We look at 12 point defects in crystals that contain molybdenum. Their defect formation energy, outward shift of the neighbours and maximum shift of a host atom were calculated with PBE+D3(BJ). The code was the unnamed code.

| crystal | crystal structure | defect | defect formation energy (eV) | mean outward shift of neighbours (Å) | max. shift of a host atom (Å) |
|---|---|---|---|---|---|
| Mo4TeSe7 | P3m1 | Te-on-Mo antisite (site 4 of 4), cell of 48 atoms | 5.15 | 0.194 | 0.39 |
| TaMoTeS3 | P3m1 | Te-on-Mo antisite, cell of 24 atoms | 4.19 | 0.302 | 0.30 |
| TiTaMo2S8 | Pmm2 | S-on-Mo antisite (site 1 of 2), cell of 24 atoms | 4.04 | 0.092 | 0.19 |
| TaMoSe4 | P-6m2 | Ta vacancy, cell of 23 atoms | 3.99 | -0.006 | 0.10 |
| VMoS4 | P-3m1 | V vacancy, cell of 47 atoms | 5.34 | 0.074 | 0.09 |
| WMoSe2S2 | P-6m2 | S-on-Mo antisite, cell of 24 atoms | 5.47 | 0.036 | 0.06 |
| Mo4TeSe4S3 | Pm | Te-on-Se antisite (site 1 of 4), cell of 24 atoms | 0.83 | 0.035 | 0.05 |
| VMo3SeS7 | Cm | Se-on-S antisite (site 3 of 7), cell of 24 atoms | 0.54 | 0.051 | 0.05 |
| W3MoS8 | P-6m2 | S vacancy (site 1 of 4), cell of 47 atoms | 3.48 | -0.046 | 0.05 |
| Mo4Te3Se4S | P3m1 | Se-on-S antisite, cell of 48 atoms | 0.38 | 0.038 | 0.04 |
| WMoS4 | P-6m2 | Mo vacancy, cell of 23 atoms | 6.92 | -0.016 | 0.03 |
| TaMoS4 | P-6m2 | Ta-on-Mo antisite, cell of 24 atoms | -0.57 | 0.027 | 0.03 |

Crystals with a larger outward shift of the neighbours mostly have a larger maximum shift of a host atom as well. Compare the Se-on-S antisite in VMo3SeS7 with the Ta vacancy in TaMoSe4. The Se-on-S antisite in VMo3SeS7 has the larger outward shift of the neighbours: 0.051 Å against -0.006 Å. Its maximum shift of a host atom is smaller, though: 0.05 Å against 0.10 Å. The largest outward shift of the neighbours in the table belongs to the Te-on-Mo antisite in TaMoTeS3. The smallest belongs to the S vacancy in W3MoS8. Two conventions apply. The defects are neutral, and atoms are exchanged with the pure elements.